# Calculated band gaps of crystals that contain zinc

The band gaps of 12 crystals that contain zinc were calculated with rSCAN, using VASP, and are collected in the table. The geometries used here come from relaxations with r2SCAN. Unlike the other columns, the mean atomic mass comes directly from the formula.

```
crystal       structure  mean atomic mass (u)  band gap (eV)
Zn3SiGe2C3S3       P31m                 41.81            1.8
Zn2Sn2Sb3P           C2                 95.55            0.2
ZnS            wurtzite                 48.72            2.8
Hf4ZnCdO10         Amm2                 65.73            4.1
ZnPb5Te6           C2/m                155.58            0.3
Mg2ZnCdO4          P3m1                 36.30            1.4
HgZnTe2            R-3m                130.29            0.0
ZnHgSb           P4/nmm                129.24            0.0
ZnCuTeS             R3m                 72.15            0.0
ZnGeO2             Cmmm                 42.50            0.7
MgZn3O4              Cc                 35.56            1.8
ZnSn2Pb3S6         P4mm                 93.06            0.4
```

Crystals with a higher mean atomic mass mostly have a smaller band gap. The tendency does not hold for Hf4ZnCdO10 and Mg2ZnCdO4. Although Hf4ZnCdO10 has the higher mean atomic mass of the two (65.73 u, 36.30 u), its band gap of 4.1 eV is larger than the 1.4 eV of Mg2ZnCdO4. Crystals that contain tellurium (3 of them) have an average band gap of 0.1 eV, and the others one of 1.5 eV.